# Results for crystals that contain sodium: formation energy and effective electron mass

The formation energy and effective electron mass given here for 10 crystals that contain sodium were obtained by calculation, with r2SCAN+D3(BJ) as the method and the unnamed code as the code. While the other values are calculated, the mean atomic mass is simply obtained from the chemical formula.

```json
[
  {"crystal": "NaScZn4N4", "structure": "P2/m", "formation energy (eV/atom)": -0.4950, "electron mass (mₑ)": 0.18, "mean atomic mass (u)": 38.5},
  {"crystal": "Na7LiSe4", "structure": "P-43m", "formation energy (eV/atom)": -1.2870, "electron mass (mₑ)": 0.27, "mean atomic mass (u)": 40.3},
  {"crystal": "Na2La2Sn3O10", "structure": "I4/mmm", "formation energy (eV/atom)": -2.3904, "electron mass (mₑ)": 0.32, "mean atomic mass (u)": 49.4},
  {"crystal": "KNa2Cl3", "structure": "Immm", "formation energy (eV/atom)": -2.1807, "electron mass (mₑ)": 0.42, "mean atomic mass (u)": 31.9},
  {"crystal": "Na2Al3AgO6", "structure": "C2/c", "formation energy (eV/atom)": -2.5730, "electron mass (mₑ)": 0.46, "mean atomic mass (u)": 27.6},
  {"crystal": "NaHf2HO5", "structure": "Cm", "formation energy (eV/atom)": -2.8928, "electron mass (mₑ)": 0.64, "mean atomic mass (u)": 51.2},
  {"crystal": "Na2La2Si3O10", "structure": "I4/mmm", "formation energy (eV/atom)": -3.0129, "electron mass (mₑ)": 1.23, "mean atomic mass (u)": 33.4},
  {"crystal": "NaZr2HO5", "structure": "Cm", "formation energy (eV/atom)": -2.8680, "electron mass (mₑ)": 1.27, "mean atomic mass (u)": 31.8},
  {"crystal": "Na2Li2TaNb3O12", "structure": "R3", "formation energy (eV/atom)": -2.8115, "electron mass (mₑ)": 1.48, "mean atomic mass (u)": 35.6},
  {"crystal": "Na2TaNbO6", "structure": "R3", "formation energy (eV/atom)": -2.8220, "electron mass (mₑ)": 2.78, "mean atomic mass (u)": 41.6}
]
```

As a broad tendency, the crystals with a larger effective electron mass are the ones with a lower formation energy, though not in every case. The comparison between Na2Li2TaNb3O12 and NaHf2HO5 departs from this pattern, since Na2Li2TaNb3O12 has the larger effective electron mass, 1.48 mₑ against 0.64 mₑ, while its formation energy is higher, -2.8115 eV/atom against -2.8928 eV/atom. Of the crystals in the table, Na2TaNbO6 has the largest effective electron mass, at 2.78 mₑ, and NaScZn4N4 the smallest effective electron mass, at 0.18 mₑ.